The elastic constant C11, transverse speed of sound, elastic constant C13 and elastic constant C12 of 13 crystals of space group P-6m2 were obtained from EAM calculations performed with LAMMPS and are collected in the table.

| crystal | C11 (GPa) | transverse speed of sound (km/s) | C13 (GPa) | C12 (GPa) |
|---|---|---|---|---|
| NiAg9 | 160 | 1.770 | 71 | 95.37 |
| Ag3Pd | 170 | 1.798 | 72 | 99.35 |
| CoAg3 | 185 | 2.022 | 78 | 102.42 |
| AgAu2Pt | 207 | 1.379 | 109 | 139.77 |
| Au3Pd | 221 | 1.355 | 134 | 158.48 |
| CoCu3 | 227 | 2.429 | 74 | 121.73 |
| FeCo2Pd | 232 | 2.301 | 104 | 149.98 |
| Ni3Pd | 240 | 2.386 | 79 | 124.67 |
| CoNi2Pd | 241 | 2.357 | 94 | 135.67 |
| FeNi2 | 247 | 2.521 | 65 | 145.37 |
| CoNiPd2 | 253 | 2.195 | 107 | 149.29 |
| Co2NiPd | 254 | 2.509 | 115 | 145.89 |
| Co2NiCu | 263 | 2.730 | 85 | 135.12 |

Of all entries, Co2NiCu has the highest transverse speed of sound and Au3Pd the lowest, with 2.730 km/s and 1.355 km/s respectively. The transverse speed of sound and the elastic constant C11 are found to rise together in most cases. CoCu3 goes against this: its transverse speed of sound is higher than that of CoNiPd2 (2.429 km/s against 2.195 km/s), yet its elastic constant C11 is lower (227 GPa against 253 GPa). The mean transverse speed of sound is 1.742 km/s for the 4 crystals that contain silver and 2.309 km/s for those that do not.